# Table of density of states near the Fermi level and work function for films that contain nitrogen

This step of the workflow collects the density of states near the Fermi level and work function of 16 films that contain nitrogen, each calculated with PBE using GPAW. The crystal structures used here were relaxed beforehand with PBEsol.

```
crystal             crystal structure                    film  DOS within 0.2 eV of the Fermi level (states/eV per atom)  work function (eV)
Ti2CN(110)                     P4/mmm                  10.6 Å                                                      0.306                 3.4
Ti3Mo3As2N4(10-10)                  –  7 Å, As at the surface                                                      0.652                 4.9
Al2PN(10-10)                     R-3m                   5.4 Å                                                      0.239                 4.6
Zr2HfN3(001)                     Immm                   9.6 Å                                                      0.354                 2.7
Ti2NCl(10-10)                   P-3m1                  10.5 Å                                                      0.544                 3.8
NbN(11-20)                    WC type                  10.3 Å                                                      0.454                 4.1
MgGaN(100)                     P4/nmm                   7.9 Å                                                      0.185                 3.6
Ti3Mo3C2N4(10-10)                   –   7 Å, C at the surface                                                      0.482                 4.4
Sr2N(11-20)                      R-3m                   5.7 Å                                                      0.634                 2.3
TaN(10-10)                  NiAs type                  12.5 Å                                                      0.288                 4.4
TaNbCN(11-20)                     R3m                   4.7 Å                                                      0.593                 4.1
Ti2N(001)                    I4_1/amd                  11.0 Å                                                      0.601                 3.5
AlIn2Sb2N(100)                  I-4m2                   6.2 Å                                                      0.194                 4.4
Ti2NbN3(110)                   I4/mmm                   8.6 Å                                                      0.486                 2.9
Ba4Ca6N5(11-20)                     –  9 Å, Ba at the surface                                                      0.351                 2.0
Zr3CN2(10-10)                       –   8 Å, C at the surface                                                      0.391                 4.6
```

Knowing the work function of a crystal in this set says little about its density of states near the Fermi level. The 6 crystals that contain titanium have a mean density of states near the Fermi level of 0.512 states/eV per atom, against 0.368 states/eV per atom for the rest. The two ends of the density of states near the Fermi level column are Ti3Mo3As2N4(10-10), whose value of 0.652 states/eV per atom is the highest, and MgGaN(100), whose value of 0.185 states/eV per atom is the lowest.